Films with (010) faces compared by work function and density of states near the Fermi level

For 9 films with (010) faces, we calculated the work function and density of states near the Fermi level with PBEsol in GPAW, and the results are listed in the table. Before these calculations, the structures had been relaxed with PBE, which is not the method used for the values here.

```
crystal,crystal structure,film,work function (eV),DOS within 0.2 eV of the Fermi level (states/eV per atom)
TaMo(010),–,"9 Å, Ta at the surface",4.74,0.8
MoSiGe(010),P2_1/m,5.1 Å,4.69,0.6
TiVSi4(010),Amm2,7.0 Å,4.59,0.5
TiTaMo2(010),–,"9 Å, Ti at the surface",4.52,1.2
W2MoSi6(010),Fmmm,7.9 Å,4.49,0.6
TiTaSi2(010),–,"8 Å, Ta at the surface",4.04,0.7
Nb3CN2(010),Immm,8.8 Å,3.42,0.5
BaSrMg2(010),–,"8 Å, Ba at the surface",2.74,1.0
BaSr2LaMg4(010),–,"8 Å, La at the surface",2.55,1.1
```

In this table there is no clear relation between work function and density of states near the Fermi level. If we split the table, the 4 crystals that contain silicon average 0.6 states/eV per atom in density of states near the Fermi level, and the rest average 0.9 states/eV per atom. TiTaMo2(010) and W2MoSi6(010) have nearly the same work function, 4.52 eV and 4.49 eV, but clearly different densities of states near the Fermi level: 1.2 states/eV per atom and 0.6 states/eV per atom.